In a series of VASP 6.6.1 calculations with PBE, the electron affinity and minimum direct gap were determined for 9 sheets that contain sulfur, and the table summarizes the outcome. All calculations start from crystal structures that had been relaxed beforehand with PBE+D3(BJ).

| crystal | form | electron affinity (eV) | minimum direct gap (eV) |
|---|---|---|---|
| Ga3Se2S | 2 layers | 3.964 | 1.7 |
| NbS2Cl2 | 2 layers | 4.018 | 1.5 |
| WMoS4 | 2 layers | 4.097 | 1.7 |
| MoS2 | single layer | 4.100 | 1.8 |
| In2SeS | 2 layers | 4.489 | 1.3 |
| Al2Cu2Bi2S3Cl8 | 2 layers | 4.914 | 1.3 |
| Sn3Se2S4 | 2 layers | 5.216 | 0.9 |
| ZrS2 | 5 layers | 5.420 | 1.5 |
| ZrSeS | 4 layers | 5.788 | 0.7 |

At the upper end of the electron affinity values stands ZrSeS with 5.788 eV, and at the lower end stands Ga3Se2S with 3.964 eV. On the whole, the electron affinity is smaller where the minimum direct gap is larger, even if not every pair of crystals follows this pattern. Not all crystals follow the trend, as MoS2 and NbS2Cl2 show. The minimum direct gap is larger for MoS2 (1.8 eV versus 1.5 eV), but the electron affinity of MoS2, 4.100 eV, is larger than that of NbS2Cl2, 4.018 eV. Another exception is found when ZrS2 is compared with In2SeS. With 1.5 eV against 1.3 eV, ZrS2 has the larger minimum direct gap of the two, yet its electron affinity is larger, namely 5.420 eV as opposed to 4.489 eV for In2SeS.